# Band gaps for a set of crystals that contain indium

The following 10 crystals that contain indium were calculated with r2SCAN+rVV10 in VASP 6.6.1, and the table gives their band gaps. The calculations were performed on structures previously relaxed with PBE. The mean atomic mass is not a calculated quantity. It follows directly from the chemical formula. These calculations do not establish whether all of these crystals can be made. Some exist only on paper.

| crystal | structure | band gap (eV) | mean atomic mass (u) |
|---|---|---|---|
| ScInO3 | I4/mcm | 1.786 | 41.6 |
| Sc3InO6 | Cm | 4.008 | 34.6 |
| AlIn3P4 | Pmm2 | 1.402 | 61.9 |
| InAs | zinc blende | 0.000 | 94.9 |
| AlInSbAs | R3m | 0.000 | 84.6 |
| GaInN2 | P-4m2 | 0.481 | 53.1 |
| InBiTeO2 | I4mm | 0.000 | 96.7 |
| GaIn4Sb5 | I-4m2 | 0.000 | 113.8 |
| Y2ScInN4 | C2/m | 1.350 | 49.2 |
| AlInO3 | P6_3/mmc | 2.715 | 38.0 |

- The band gap and the mean atomic mass broadly move in opposite directions: a larger band gap usually comes with a lower mean atomic mass.
- A counterexample is AlIn3P4 against GaInN2: its band gap is larger (1.402 eV against 0.481 eV), but its mean atomic mass of 61.9 u is higher than the 53.1 u of GaInN2.
- The 3 crystals that contain scandium have a mean band gap of 2.381 eV. For the others the mean is 0.657 eV.